Using MACE-MPA-0 as implemented in MACE, we computed the volume per atom, elastic constant C13 and elastic constant C33 of 18 crystals that contain zirconium. The table below summarizes these values. The mean atomic mass is included for reference and is obtained from the formula alone, not from the calculations.

| crystal | structure | volume per atom (Å³) | mean atomic mass (u) | C13 (GPa) | C33 (GPa) |
|---|---|---|---|---|---|
| Ba2ZrHfAs4 | P4mm | 31.4 | 105.51 | 18.73 | 67.4 |
| Zr6ZnSb2 | P-62m | 21.8 | 95.14 | 74.08 | 128.6 |
| Zr2ZnPt | P4mm | 18.7 | 110.73 | 112.87 | 142.5 |
| Zr4Cu3Ir | P4/mmm | 17.6 | 93.47 | 104.96 | 137.8 |
| ZrHfWC | P-6m2 | 16.3 | 116.39 | 90.50 | 226.9 |
| Zr5P3C2 | R-3m | 16.0 | 57.31 | 111.28 | 260.0 |
| BaZrHfSnO6 | R3m | 15.2 | 62.17 | 78.06 | 201.5 |
| MgZr4O8 | R-3m | 14.1 | 39.78 | 50.47 | 149.2 |
| Zr3C2N | P-3m1 | 12.8 | 51.95 | 145.85 | 488.3 |
| LuZrN2 | R-3m | 12.6 | 73.55 | 106.84 | 421.7 |
| ZrHf3Nb2N6 | P-3m1 | 11.6 | 74.71 | 216.92 | 387.3 |
| ZrTa2N3 | I4/mmm | 11.5 | 82.52 | 233.27 | 461.9 |
| ZrHfRuN3 | P-3m1 | 11.4 | 68.80 | 188.37 | 294.7 |
| Zr4HfO10 | R-3m | 11.3 | 46.89 | 206.43 | 290.7 |
| ZrMoN2 | R-3m | 11.3 | 53.80 | 188.06 | 272.7 |
| ZrVC2 | P4/mmm | 11.1 | 41.55 | 100.56 | 552.9 |
| Zr2HfNb2O10 | R-3m | 11.0 | 47.12 | 227.14 | 315.9 |
| ZrMnB2O6 | R-3 | 10.9 | 26.38 | 89.49 | 169.4 |

The highest elastic constant C13 in the table belongs to ZrTa2N3 (233.27 GPa), and the lowest belongs to Ba2ZrHfAs4 (18.73 GPa). In general, the elastic constant C13 is higher where the elastic constant C33 is higher, although the trend is not strict. Compare ZrVC2 with Zr4HfO10. The elastic constant C33 is higher for ZrVC2 (552.9 GPa against 290.7 GPa), but the elastic constant C13 of ZrVC2 is lower (100.56 GPa against 206.43 GPa).